**Calculated values: minimum optical phonon frequency, formation energy and volume per atom of crystals of space group Amm2**

The table below lists minimum optical phonon frequency, formation energy and volume per atom for 12 crystals of space group Amm2, calculated with SevenNet-l3i5 in SevenNet.

| crystal | min. optical phonon at Γ (cm⁻¹) | formation energy (eV/atom) | volume per atom (Å³) |
|---|---|---|---|
| Zr2HfTiSe8 | 27.91 | -1.146 | 27.2 |
| Ti3CoPd2Ge3 | 77.78 | -0.695 | 15.1 |
| KLuSn2O6 | -40.45 | -2.028 | 13.7 |
| Ga4SbP3 | 63.12 | -0.304 | 22.8 |
| Al3CoNiCu | 20.21 | -0.523 | 12.3 |
| In3AuAs3P | 25.60 | -0.101 | 27.6 |
| ZrTiSn2O6 | -116.35 | -2.318 | 14.6 |
| B4BiP3 | 121.68 | 0.014 | 13.7 |
| RbB3C5 | 51.42 | 0.077 | 14.8 |
| KScSn2O6 | 27.78 | -1.937 | 13.7 |
| SrHf2PbO6 | -36.99 | -2.966 | 14.4 |
| Ca2ZrSnO6 | -154.85 | -2.621 | 14.2 |

In most cases, the crystal with the higher minimum optical phonon frequency also has the higher formation energy. Ti3CoPd2Ge3 goes against this: its minimum optical phonon frequency is higher than that of In3AuAs3P (77.78 cm⁻¹ against 25.60 cm⁻¹), yet its formation energy is lower (-0.695 eV/atom against -0.101 eV/atom). Mean formation energy: -2.374 eV/atom for the 5 crystals that contain oxygen, -0.383 eV/atom for the remaining ones. Negative entries in the phonon table are imaginary frequencies, printed with a minus sign by convention. They mean the structure is not stable in this form.